Below you will find 9 crystals of space group Fmm2 that contain sulfur, together with their lattice parameter b, lattice parameter a and density. These numbers were calculated using SevenNet 0.13.0 and SevenNet-0.

```
crystal,b (Å),a (Å),density (g/cm³)
MgCu2SiSe2S2,7.872,7.8289,4.0
MgAg2GeSe2S2,8.208,7.8708,4.5
CoCu2SnS4,7.671,7.6704,4.6
FeAg2SnS4,7.853,7.8525,4.7
ZnAg2GeSe2S2,8.029,7.6609,5.0
CdAg2GeSe2S2,8.377,8.0774,5.1
Ba6Sr6Pb4S3O,11.468,11.2574,5.2
Ba6Sr6Pb4SO3,11.112,10.8983,5.7
Ag2HgGeSe2S2,8.413,8.1532,5.7
```

The largest lattice parameter b in this table is that of Ba6Sr6Pb4S3O, 11.468 Å, while the smallest is that of CoCu2SnS4, 7.671 Å. In most cases, a crystal whose lattice parameter a is larger also has a larger lattice parameter b. Compared with ZnAg2GeSe2S2, FeAg2SnS4 has the larger lattice parameter a (7.8525 Å against 7.6609 Å), yet its lattice parameter b of 7.853 Å is smaller than the 8.029 Å of ZnAg2GeSe2S2. The mean lattice parameter b is 8.176 Å for the 5 crystals that contain silver, and 9.531 Å for those that do not.